### Calculated density, maximum atomic spin moment and mean nearest-neighbour distance of crystals of space group P-4m2

For 9 crystals of space group P-4m2 we compute the density, maximum atomic spin moment and mean nearest-neighbour distance with PBEsol in Quantum ESPRESSO 7.5. The table gives the values.

```
crystal      density (g/cm³)  max. spin moment of an atom (μB)  mean nearest-neighbour distance (Å)
FeCo3Ni3Pd              9.66                             2.608                                 2.46
HfVO4                   8.14                             0.860                                 1.98
MnCoPd3Pt3             14.94                             3.738                                 2.70
TiNbO4                  5.63                             0.354                                 1.96
Y2Co2S3O3               5.02                             0.502                                 2.12
FeCo3Ni3Pt             11.24                             2.665                                 2.47
Mn3Co3Ni2N2             8.05                             2.167                                 1.99
MnCo3Ni3Pt             11.17                             2.693                                 2.49
Fe3Co2Ni7               9.09                             2.789                                 2.45
```

The mean nearest-neighbour distance and the density tend to move together: where the mean nearest-neighbour distance is larger, the density is usually higher too. Y2Co2S3O3 departs from this tendency. Its mean nearest-neighbour distance is larger than that of HfVO4 (2.12 Å against 1.98 Å), but its density is lower (5.02 g/cm³ against 8.14 g/cm³). Among the crystals, MnCoPd3Pt3 reaches the largest mean nearest-neighbour distance with 2.70 Å, while TiNbO4 shows the smallest mean nearest-neighbour distance with 1.96 Å.